For each of 10 crystals with the zinc-blende structure, the maximum zone-centre phonon frequency without LO shift, estimated Vickers hardness and lattice parameter a given in the table were obtained from MACE-MPA-0 calculations carried out with MACE 0.3.16.

```
crystal  max. phonon at Γ, no LO shift (cm⁻¹)  estimated Vickers hardness (GPa)  a (Å)
BN                                        966                              46.4  3.635
SiC                                       745                              24.0  4.387
BP                                        490                              14.3  4.529
InN                                       437                               7.1  5.062
GaP                                       331                               6.2  5.508
AlAs                                      330                               5.3  5.718
SiGe                                      316                               6.5  5.579
InP                                       282                               4.3  5.979
GeSn                                      193                               2.9  6.108
InSb                                      171                               2.6  6.611
```

Crystals with a larger lattice parameter a tend to have a lower maximum zone-centre phonon frequency without LO shift, although the trend is not without exceptions. An exception is AlAs. Its lattice parameter a (5.718 Å) is larger than that of SiGe (5.579 Å), yet its maximum zone-centre phonon frequency without LO shift, 330 cm⁻¹, is higher than the 316 cm⁻¹ of SiGe. The highest maximum zone-centre phonon frequency without LO shift in the table belongs to BN, with 966 cm⁻¹. At the other end of the range lies InSb, with 171 cm⁻¹.